## Crystals of three elements: mean nearest-neighbour distance, elastic constant C33, basal-plane phonon-limited electron mobility at 300 K and bulk modulus

The table lists the mean nearest-neighbour distance, elastic constant C33, basal-plane phonon-limited electron mobility at 300 K and bulk modulus of 6 crystals of three elements, calculated with r2SCAN in VASP. The mobility also draws on other calculations: HSE06 bands from VASP, and GGA electron–phonon couplings from Quantum ESPRESSO.

```
crystal          mean nearest-neighbour distance (Å)  C33 (GPa)  basal-plane phonon-limited electron mobility at 300 K (cm²/(V s))  bulk modulus (GPa)
Mg3BN3 (P4/mmm)                               1.7493        291                                                             210.80              126.55
ZrSeO (P4/nmm)                                2.4323        183                                                             237.74              150.90
AlGa2P3 (I-4m2)                               2.3621        140                                                             301.27               88.25
Al2GaP3 (P3m1)                                2.3657        177                                                             433.39               89.87
CdGeN2 (I-42d)                                1.9675        184                                                             880.77              162.82
GaInP2 (P-4m2)                                2.4249        118                                                            2483.63               77.20
```

Of the crystals in the table, Mg3BN3 has the highest elastic constant C33 at 291 GPa, and GaInP2 has the lowest, at 118 GPa. The bulk modulus generally follows the elastic constant C33. A higher elastic constant C33 usually comes with a higher bulk modulus, though not in every case. One counterexample is Mg3BN3, whose elastic constant C33 of 291 GPa is higher than that of ZrSeO (183 GPa), although its bulk modulus, 126.55 GPa, is lower than the 150.90 GPa of ZrSeO. Grouping the table shows a mean elastic constant C33 of 145 GPa among the 3 crystals that contain gallium and of 219 GPa among the remainder.